Crystals of two elements: Poisson's ratio and shear modulus

For 10 crystals of two elements, Poisson's ratio and shear modulus were calculated with EAM, using LAMMPS. The table gives the results.

| crystal | structure | Poisson's ratio | shear modulus (GPa) |
|---|---|---|---|
| AgPb | P4/nmm | 0.39 | 14.62 |
| Al5Ag2 | R-3m | 0.36 | 28.02 |
| Cu6Ag | C2/m | 0.37 | 41.57 |
| TiAl3 | Pmm2 | 0.32 | 42.60 |
| CoAg | P2/m | 0.35 | 49.46 |
| CoAg | NiAs type | 0.35 | 49.56 |
| PdPt3 | R-3m | 0.39 | 63.44 |
| AgW4 | I4/m | 0.30 | 120.46 |
| TiW6 | Fmmm | 0.29 | 128.35 |
| W4Mo3 | Fmm2 | 0.29 | 143.14 |

Averaged over the 3 crystals that contain tungsten, the Poisson's ratio comes to 0.29. Over the others it comes to 0.36. Sorting by shear modulus brings out an inverse trend. A higher shear modulus generally means a lower Poisson's ratio. The tendency does not always hold. For PdPt3, the shear modulus is higher than for TiAl3 (63.44 GPa against 42.60 GPa), and still its Poisson's ratio is higher (0.39 against 0.32).